For 10 crystals of three elements, I give the density of states near the Fermi level and Fermi velocity below. These are calculated values, obtained with PBEsol as implemented in the unnamed plane-wave code.

| crystal | DOS within 0.2 eV of the Fermi level (states/eV per atom) | mean Fermi velocity (×10⁵ m/s) |
|---|---|---|
| Al2SbP (R-3m) | 0.365 | 8.8 |
| Cu2AgSb (P-6m2) | 0.463 | 8.5 |
| InCuTe2 (R-3m) | 0.594 | 6.7 |
| AgInTe2 (R-3m) | 0.532 | 6.5 |
| PtIrSi2 (P4/mmm) | 0.648 | 5.7 |
| CoNiRu2 (Pmmm) | 1.251 | 3.6 |
| W2CO (P3m1) | 0.357 | 3.0 |
| FeNiAu2 (P4/mmm) | 1.306 | 2.2 |
| PaSO (half-Heusler) | 1.400 | 1.4 |
| ErZrHf2 (Pmm2) | 1.819 | 1.3 |

The Fermi velocity is highest for Al2SbP and lowest for ErZrHf2, at 8.8 ×10⁵ m/s and 1.3 ×10⁵ m/s respectively. As a rule, the density of states near the Fermi level is lower where the Fermi velocity is higher, with some exceptions. InCuTe2 and W2CO do not fit the tendency. With 6.7 ×10⁵ m/s against 3.0 ×10⁵ m/s, InCuTe2 has the higher Fermi velocity, while its density of states near the Fermi level of 0.594 states/eV per atom is higher than the 0.357 states/eV per atom of W2CO.